For 10 arsenic interstitials, defect formation energy and maximum shift of a host atom were calculated with r2SCAN, using the unnamed plane-wave code. The table gives the results.

| crystal | crystal structure | defect | defect formation energy (eV) | max. shift of a host atom (Å) |
|---|---|---|---|---|
| AlInBiAs | Pm | As interstitial, cell of 33 atoms | 1.4 | 1.295 |
| Ti4As3 | I-43d | As interstitial, cell of 29 atoms | 4.7 | 0.838 |
| GaB6As | C2 | As interstitial, cell of 33 atoms | 2.2 | 1.948 |
| Tl3AsSe3 | R3m | As interstitial, cell of 29 atoms | 1.4 | 1.218 |
| In5Sb2AsP2 | Cm | As interstitial, cell of 31 atoms | 2.3 | 1.198 |
| RbZn4As3 | P4/mmm | As interstitial, cell of 33 atoms | 1.9 | 1.102 |
| CuAsS | Pnma | As interstitial, cell of 25 atoms | 2.4 | 0.783 |
| AlGa5As3P3 | Pm | As interstitial, cell of 25 atoms | 3.9 | 1.091 |
| In7Sb2As5 | Immm | As interstitial, cell of 29 atoms | 0.5 | 2.355 |
| GaIn2SbAs2 | P3m1 | As interstitial, cell of 37 atoms | 2.6 | 0.945 |

Mostly, the maximum shift of a host atom is smaller in crystals whose defect formation energy is higher. Against the trend, the As interstitial in GaB6As has a higher defect formation energy than the As interstitial in Tl3AsSe3, 2.2 eV against 1.4 eV, and a maximum shift of a host atom that is larger, 1.948 Å against 1.218 Å. Likewise, the As interstitial in AlGa5As3P3 does not follow the rule when set against the As interstitial in CuAsS. Its defect formation energy is higher (3.9 eV against 2.4 eV), but its maximum shift of a host atom is larger (1.091 Å against 0.783 Å). The defect formation energy ranges from 0.5 eV for the As interstitial in In7Sb2As5 to 4.7 eV for the As interstitial in Ti4As3. For these energies, the defects carry no charge and atoms are exchanged with the pure elements.